## Computed maximum shift of a host atom, maximum gap near the Fermi level, outward shift of the neighbours and defect formation energy for point defects in crystals that contain silicon

Calculations with PBE in the unnamed plane-wave code supply the maximum shift of a host atom, maximum gap near the Fermi level, outward shift of the neighbours and defect formation energy of 8 point defects in crystals that contain silicon, which the following table sets side by side.

\begin{tabular}{lrrrrrr}
\hline
crystal & crystal structure & defect & max. shift of a host atom (Å) & max. gap near the Fermi level (eV) & mean outward shift of neighbours (Å) & defect formation energy (eV) \\
\hline
SiGe & zinc blende & Si-on-Ge antisite, cell of 54 atoms & 0.0 & 0.607 & 0.0 & -0.1 \\
SiGe5N8 & Pm & Si-on-Ge antisite (site 1 of 5), cell of 42 atoms & 0.1 & 2.274 & -0.1 & -2.3 \\
Ge2SiN4 & Cc & Ge vacancy (site 2 of 2), cell of 27 atoms & 0.2 & 1.566 & 0.1 & 7.6 \\
Si3Ge2SnN8 & Pm & Si-on-Ge antisite (site 1 of 2), cell of 42 atoms & 0.2 & 2.383 & -0.1 & -2.5 \\
SiGe3Sn2N8 & R-3m & N vacancy (next to 2 Ge, 1 Si and 1 Sn), cell of 27 atoms & 0.2 & 1.461 & 0.0 & 1.5 \\
Si3SnO8 & Immm & Si vacancy (6-fold site), cell of 35 atoms & 0.3 & 3.225 & 0.2 & 13.0 \\
SiO2 & Imma & O vacancy (site 1 of 3), cell of 35 atoms & 0.4 & 5.191 & -0.4 & 5.2 \\
SiGeN2O & Cm & O vacancy, −1.5\% biaxial strain in the (001) plane, cell of 34 atoms & 0.4 & 3.547 & -0.3 & 3.9 \\
\hline
\end{tabular}

- On average, the maximum shift of a host atom comes to 0.4 Å for the 3 crystals that contain oxygen and to 0.1 Å for the rest.
- Where the maximum gap near the Fermi level is larger, the maximum shift of a host atom tends to be larger too.
- Compare the Si-on-Ge antisite in SiGe5N8 with the N vacancy in SiGe3Sn2N8. The maximum gap near the Fermi level is larger for the Si-on-Ge antisite in SiGe5N8, 2.274 eV against 1.461 eV, and still the maximum shift of a host atom of the Si-on-Ge antisite in SiGe5N8 is smaller: 0.1 Å against 0.2 Å.

These are neutral defects, with energies given for atoms exchanged with the pure elements.